Calculated density of states near the Fermi level, mean nearest-neighbour distance and work function for sheets that contain tellurium

The table below lists density of states near the Fermi level, mean nearest-neighbour distance and work function for 9 sheets that contain tellurium, calculated with PBE in CP2K.

| crystal | DOS within 0.2 eV of the Fermi level (states/eV per atom) | mean nearest-neighbour distance (Å) | work function (eV) |
|---|---|---|---|
| Zr2Te3Se | 0.196 | 2.8083 | 5.0 |
| Zr2SnTeSe3S2 | 0.212 | 2.6659 | 5.5 |
| HfTiTe2Se2 | 0.254 | 2.6761 | 5.0 |
| In2Te2S | 0.381 | 2.8945 | 5.3 |
| HfTaTe2S2 | 0.504 | 2.6147 | 4.7 |
| ZrTaTe2S2 | 0.566 | 2.6208 | 4.8 |
| TaMoTe2S2 | 0.605 | 2.5678 | 4.5 |
| TiTaTe2S2 | 0.607 | 2.5705 | 4.8 |
| TaNbTe2Se2 | 0.780 | 2.6832 | 5.1 |

In most pairs of crystals, the one with the larger work function also has the larger mean nearest-neighbour distance. Zr2SnTeSe3S2 and Zr2Te3Se do not fit this pattern. Work function is larger for Zr2SnTeSe3S2 (5.5 eV against 5.0 eV), while its mean nearest-neighbour distance is smaller (2.6659 Å against 2.8083 Å).